## Computed band gaps of crystals that contain tantalum

For 6 crystals that contain tantalum, we calculated band gaps with vdW-DF as implemented in SIESTA, and the results are collected below. The geometries come from an earlier relaxation with PBE. The formula alone gives the mean atomic mass, so that column does not depend on the calculations.

```json
[
  {"crystal": "LiTa2HO6 (R3)", "band gap (eV)": 3.5, "mean atomic mass (u)": 46.58},
  {"crystal": "TiTaSiC (R3m)", "band gap (eV)": 0.0, "mean atomic mass (u)": 67.23},
  {"crystal": "TaGaSe4 (Cmmm)", "band gap (eV)": 0.0, "mean atomic mass (u)": 94.43},
  {"crystal": "NaTa2HO6 (R3)", "band gap (eV)": 3.7, "mean atomic mass (u)": 48.19},
  {"crystal": "KTa2HO6 (R3)", "band gap (eV)": 3.8, "mean atomic mass (u)": 49.80},
  {"crystal": "ZrTaSiC (R3m)", "band gap (eV)": 0.0, "mean atomic mass (u)": 78.07}
]
```

There is a clear tendency in the table for a larger band gap to come with a lower mean atomic mass. Look at KTa2HO6 and LiTa2HO6 to see that the rule is not strict: KTa2HO6 has a larger band gap (3.8 eV against 3.5 eV), but a higher mean atomic mass (49.80 u against 46.58 u). Look at LiTa2HO6 3.5 eV, NaTa2HO6 3.7 eV, KTa2HO6 3.8 eV: a single element moves down its group, and the band gap goes up every time.